Using SevenNet 0.13.0 with SevenNet-l3i5, we computed the volume per atom, elastic constant C44 and transverse speed of sound of 12 crystals that contain bismuth, and the table reports the results.

```
crystal      structure  volume per atom (Å³)  C44 (GPa)  transverse speed of sound (km/s)
BaMg2Bi2         P-3m1                 35.15         13                             1.346
BaRuBi2         I4/mmm                 32.47         12                             1.351
Ga5BiSb4           R3m                 30.35         15                             1.669
Ag3Bi2SbS6       P-3m1                 22.28         11                             1.498
KBiO2             R-3m                 18.00         23                             2.236
Ba2NbBiO6       P4/mmm                 16.39         38                             2.861
ScRuBi2O6           R3                 13.36         50                             2.176
ScGaBi2O6           R3                 13.19         44                             2.462
LiBiO3             R-3                 13.07          5                             1.574
RuBiO3             R3c                 12.80         55                             2.067
TiAlBi2O6           R3                 11.91         43                             2.248
Al2Ga5BiO12         R3                 10.45         60                             3.319
```

Crystals with a higher elastic constant C44 tend to have a higher transverse speed of sound as well, although the trend is not strict. Compared with Ba2NbBiO6, RuBiO3 has a higher elastic constant C44 (55 GPa versus 38 GPa) but a transverse speed of sound that is lower (2.067 km/s versus 2.861 km/s), contrary to the general tendency. A mean elastic constant C44 of 40 GPa is found for the 8 crystals that contain oxygen, compared with 13 GPa for the rest.